Calculations with r2SCAN in GPAW gave the minimum direct gaps of the 9 crystals that contain zinc in this table. The structures had been relaxed beforehand with a different method, PBE. Only the mean atomic mass is taken from the formula. The calculations do not supply it.

```
crystal,structure,minimum direct gap (eV),mean atomic mass (u)
Li4ZnCd3As4,P-43m,0.5,60.8
Zn4Te2SeS,Pm,0.8,78.5
ZnO,zinc blende,1.1,40.7
ZnO,wurtzite,1.2,40.7
Zn2SeS,P-4m2,2.0,60.4
MgZnO2,R3m,2.1,30.4
MgZnO2,R-3m,3.4,30.4
Zn3CdF8,Pm-3m,3.9,38.4
ZnP2O6,C2/c,5.4,24.8
```

Where the mean atomic mass is higher, the minimum direct gap tends to be smaller. An exception: Zn2SeS has a higher mean atomic mass than ZnO (zinc blende) (60.4 u against 40.7 u), and still its minimum direct gap of 2.0 eV is larger than that of ZnO (zinc blende), 1.1 eV. ZnP2O6 has the largest minimum direct gap in the table, 5.4 eV. Li4ZnCd3As4 has the smallest minimum direct gap, 0.5 eV.